## Mean nearest-neighbour distance and density of states near the Fermi level of crystals that contain copper

For 7 crystals that contain copper, mean nearest-neighbour distance and density of states near the Fermi level were computed at the r2SCAN level with GPAW 26.7.0, as listed below.

```
crystal            mean nearest-neighbour distance (Å)  DOS within 0.2 eV of the Fermi level (states/eV per atom)
Cu2AgSn (F-43m)                                   2.74                                                        0.2
CuAg2Pb (Pmn2_1)                                  2.82                                                        0.3
Cu3AsS4 (P-43m)                                   2.27                                                        0.3
InCu3Ag2Sn2 (Pm)                                  2.65                                                        0.3
SrCu5 (P6/mmm)                                    2.59                                                        0.5
Al4Co2CuPt (P1)                                   2.41                                                        0.7
CuF (zinc blende)                                 2.08                                                        1.4
```

The density of states near the Fermi level ranges from 0.2 states/eV per atom for Cu2AgSn to 1.4 states/eV per atom for CuF. A higher density of states near the Fermi level tends to go with a smaller mean nearest-neighbour distance in this set.

The trend breaks for SrCu5 and Cu3AsS4. Although the density of states near the Fermi level of SrCu5 is higher, at 0.5 states/eV per atom against 0.3 states/eV per atom, its mean nearest-neighbour distance of 2.59 Å is larger than the 2.27 Å of Cu3AsS4. The 3 crystals that contain silver have a mean density of states near the Fermi level of 0.3 states/eV per atom, the others one of 0.7 states/eV per atom.